The table below lists the volume per atom and density of 10 crystals of two elements, all calculated with HISS in the unnamed code.

| crystal | structure | volume per atom (Å³) | density (g/cm³) |
|---|---|---|---|
| Na3N | ReO3 type | 25.7 | 1.3 |
| PtBi2 | Pa-3 | 25.1 | 13.5 |
| Cd2Pt | antifluorite | 21.8 | 10.7 |
| TiS2 | P4_2/mnm | 19.3 | 3.2 |
| GaP | rock salt | 16.5 | 5.1 |
| Ti2Al | P6_3/mmc | 16.2 | 4.2 |
| Pt3Re | I4/mmm | 14.6 | 21.9 |
| Al2Cu | P2_1/m | 14.5 | 4.5 |
| Cu5Sn | R32 | 13.5 | 8.9 |
| MgO2 | Pa-3 | 9.3 | 3.4 |

We find no clear pattern linking the volume per atom to the density in this set. The relation to keep in mind is density = mean atomic mass / volume per atom. Taking u and Å³ as units, a factor of 1.6605 yields g/cm³.